### Calculated transverse speed of sound, bulk modulus and lattice parameter a of crystals of space group I-4 that contain oxygen

The following 13 crystals of space group I-4 that contain oxygen are shown with transverse speed of sound, bulk modulus and lattice parameter a. The calculations used PET-MAD-S 1.6 and were run in UPET. The mean atomic mass comes from the chemical formula, not from the calculations.

```
crystal    transverse speed of sound (km/s)  bulk modulus (GPa)  a (Å)  mean atomic mass (u)
ZrHfGe2O8                              3.71               228.4  4.865                  45.2
HfGe2SnO8                              3.27               217.9  4.833                  47.5
YV2InO8                                3.20               156.6  4.962                  36.1
TiCrBi2O8                              2.45               123.6  5.160                  53.8
NaScW2O8                               2.10                98.2  5.054                  47.0
NaInW2O8                               1.73                98.2  5.090                  52.8
BaCaW2O8                               2.18                74.4  5.456                  56.1
WMoPb2O8                               1.74                72.4  5.464                  68.5
BaW2PbO8                               1.48                67.8  5.567                  70.0
LiAlGeO4                               3.33                63.7  4.567                  24.4
BPO4                                   4.77                58.3  4.361                  17.6
AlPO4                                  3.36                28.9  5.024                  20.3
GaPO4                                  2.57                26.2  4.910                  27.4
```

- In general, the larger the lattice parameter a, the lower the transverse speed of sound.
- ZrHfGe2O8 and LiAlGeO4 go against this. The lattice parameter a of ZrHfGe2O8 is larger, 4.865 Å against 4.567 Å. Yet its transverse speed of sound is higher, 3.71 km/s against 3.33 km/s.
- The transverse speed of sound drops at every step along BPO4 4.77 km/s, AlPO4 3.36 km/s, GaPO4 2.57 km/s, where one element moves down its group.
- Of these crystals, 5 contain tungsten. Their mean transverse speed of sound is 1.85 km/s, against 3.33 km/s for the others.
- At 4.77 km/s, the transverse speed of sound of BPO4 is the highest here. The transverse speed of sound of BaW2PbO8, 1.48 km/s, is the lowest.